Below, 13 point defects in crystals that contain selenium are compared by their density of states near the Fermi level and change in volume per atom. Every entry is a calculated result, obtained with rVV10 in the unnamed plane-wave code.

| crystal | crystal structure | defect | DOS within 0.4 eV of the Fermi level (states/eV per atom) | change in volume (%) |
|---|---|---|---|---|
| Hf2TeSeS2 | P3m1 | Cl-doped, cell of 24 atoms | 0.30 | -1.675 |
| Hf3WSe8 | Pmm2 | P-doped, cell of 24 atoms | 0.43 | -0.916 |
| TaSe2 | P-6m2 | S-doped, cell of 36 atoms | 0.69 | -0.460 |
| Hf2Te3Se | P3m1 | Bi-doped, cell of 24 atoms | 0.51 | -0.396 |
| NbWTeSe3 | P3m1 | 11.1% Bi | 0.40 | -0.232 |
| Pt5Te2Se8 | P3m1 | As-doped, cell of 45 atoms | 0.33 | -0.140 |
| Sc2GeTe2Se2 | R3m | Br-doped, cell of 28 atoms | 0.30 | 0.014 |
| Nb2PdSe2S4 | C2/m | Al-doped, cell of 45 atoms | 0.19 | 0.455 |
| PtSe2 | CdI2 type | 11.1% Mg | 0.33 | 1.516 |
| PdSe2 | Pa-3 | Bi-doped, cell of 24 atoms | 0.56 | 1.641 |
| TiSe2 | CdI2 type | Hf-doped, cell of 27 atoms | 0.37 | 2.011 |
| NbSe2 | P6_3/mmc | Sb-doped, cell of 24 atoms | 0.68 | 3.043 |
| ZrTiSe4 | P2/m | 25% Bi | 0.58 | 5.999 |

The change in volume per atom ranges from -1.675 % for Cl-doped Hf2TeSeS2 to 5.999 % for ZrTiSe4 with 25% Bi. In this table, the change in volume per atom and the density of states near the Fermi level show no clear relation.